Computed density and mean nearest-neighbour distance of crystals that contain gallium

Calculations with PET-MAD-S 1.6+D3(BJ) in UPET supplied the density and mean nearest-neighbour distance shown for the 12 crystals that contain gallium in this table. The mean atomic mass in the table is not a calculated result but follows directly from the chemical formula.

```
crystal        structure  density (g/cm³)  mean atomic mass (u)  mean nearest-neighbour distance (Å)
Al2GaIn3N6          P3m1              5.9                    46                                1.973
Sc4GaN5              R3m              3.9                    32                                2.046
GaInS3            Cmc2_1              4.2                    56                                2.330
Ga3SeS2             C2/m              4.4                    59                                2.349
Ga2AsP            Pmc2_1              4.8                    61                                2.374
AlGa2As3            Imm2              4.8                    65                                2.442
Al3GaSbAs3           R3m              4.3                    62                                2.470
Ga3InSe4              Cm              5.2                    80                                2.477
Ga2InAs3            P3m1              5.5                    80                                2.483
Ga8Te3Se5           P3m1              5.2                    83                                2.486
AlGa2Tl3Se3S3         Cm              6.0                    93                                2.508
GaInSe2              R3m              5.3                    86                                2.558
```

Of the crystals in the table, GaInSe2 has the largest mean nearest-neighbour distance, at 2.558 Å, and Al2GaIn3N6 has the smallest, at 1.973 Å. As a rule, though with exceptions, a crystal whose mean nearest-neighbour distance is larger also has a higher mean atomic mass. Not every pair follows it, however. For Sc4GaN5 the mean nearest-neighbour distance is 2.046 Å and for Al2GaIn3N6 it is 1.973 Å, so Sc4GaN5 has the larger mean nearest-neighbour distance, but its mean atomic mass of 32 u is lower than the 46 u found for Al2GaIn3N6.